**Crystals that contain manganese and their elastic constant C13 and formation energy**

This table gives elastic constant C13 and formation energy for 15 crystals that contain manganese. The values are not measured. They were calculated with MACE-MPA-0, using MACE 0.3.16. Only the mean atomic mass does not come from the calculations. It is computed from the formula.

| crystal | structure | mean atomic mass (u) | C13 (GPa) | formation energy (eV/atom) |
|---|---|---|---|---|
| MnFe5 | P-3m1 | 55.7 | −26.6 | 0.085 |
| Ba2MnSiS6 | P-3m1 | 55.0 | 24.9 | −1.170 |
| MnPtTe2 | P-3m1 | 126.3 | 44.8 | −0.194 |
| TiMnFe4 | P-6m2 | 54.4 | 51.6 | −0.113 |
| Mn3Ga2Fe3C2 | P-4m2 | 49.6 | 75.4 | −0.101 |
| YMn2Ge2C | P4/mmm | 59.3 | 86.0 | −0.410 |
| MnAlCdCu | P4mm | 64.5 | 89.4 | −0.050 |
| V2MnCoBi2 | R3m | 105.6 | 101.2 | 0.316 |
| Mn3Zn2Al | P4/mmm | 53.8 | 103.0 | −0.089 |
| Mn2FeCo2 | I4/mmm | 56.7 | 122.5 | 0.029 |
| MnNi2Pd | I-4m2 | 69.7 | 123.5 | −0.085 |
| MnFe3N | P4/mmm | 47.3 | 126.4 | −0.101 |
| MnFe2Co9 | P4/mmm | 58.1 | 131.9 | 0.024 |
| Zr2MnCoSe2 | R3m | 75.7 | 140.3 | −0.447 |
| TaNbMn2Ru4 | R-3m | 98.5 | 157.9 | −0.253 |

The elastic constant C13 does not follow the mean atomic mass in any clear way for these crystals. The elastic constant C13 is highest for TaNbMn2Ru4, at 157.9 GPa, and lowest for MnFe5, at −26.6 GPa. Averaged over the 4 crystals that contain cobalt, the elastic constant C13 is 124.0 GPa. Averaged over the rest, it is 77.8 GPa. For MnFe5 and Mn2FeCo2, the mean atomic mass is 55.7 u and 56.7 u, respectively, which is nearly the same. The elastic constant C13 is −26.6 GPa and 122.5 GPa, which is clearly different.